## Crystals of the Cu3Au type: lattice parameter a and minimum optical phonon frequency

The table lists the lattice parameter a and minimum optical phonon frequency of 17 crystals of the Cu3Au type, which we calculate with PET-OMat-S in UPET.

\begin{tabular}{lrr}
\hline
crystal & a (Å) & min. optical phonon at Γ (cm⁻¹) \\
\hline
MnCo3 & 3.46 & 223.51 \\
FeNi3 & 3.53 & 202.12 \\
TiCo3 & 3.57 & 190.52 \\
CoCu3 & 3.60 & 167.27 \\
Co3Ir & 3.62 & 134.43 \\
PdRu3 & 3.83 & 90.97 \\
TiRh3 & 3.85 & 161.47 \\
NiMo3 & 3.87 & 164.80 \\
FePd3 & 3.89 & 129.07 \\
AlPd3 & 3.90 & 113.25 \\
FePt3 & 3.91 & 104.34 \\
HfRh3 & 3.94 & 124.54 \\
Ga3Rh & 3.95 & 28.44 \\
PdPt3 & 3.96 & 114.25 \\
HfIr3 & 3.97 & 123.55 \\
Al3Au & 4.03 & 72.57 \\
Mg3Zn & 4.33 & 116.48 \\
\hline
\end{tabular}

Where the minimum optical phonon frequency is higher, the lattice parameter a is usually smaller. An exception is HfRh3, whose minimum optical phonon frequency of 124.54 cm⁻¹ is higher than that of PdRu3 (90.97 cm⁻¹), while its lattice parameter a, 3.94 Å, is larger than that of PdRu3, 3.83 Å. The mean minimum optical phonon frequency reaches 178.93 cm⁻¹ among the 4 crystals that contain cobalt and 118.91 cm⁻¹ among the rest. The series FeNi3 202.12 cm⁻¹, FePd3 129.07 cm⁻¹, FePt3 104.34 cm⁻¹ shows a steady fall in the minimum optical phonon frequency as the element changes down its group. At 223.51 cm⁻¹, the minimum optical phonon frequency of MnCo3 exceeds that of every other crystal here, and at 28.44 cm⁻¹, the minimum optical phonon frequency of Ga3Rh falls below all the rest.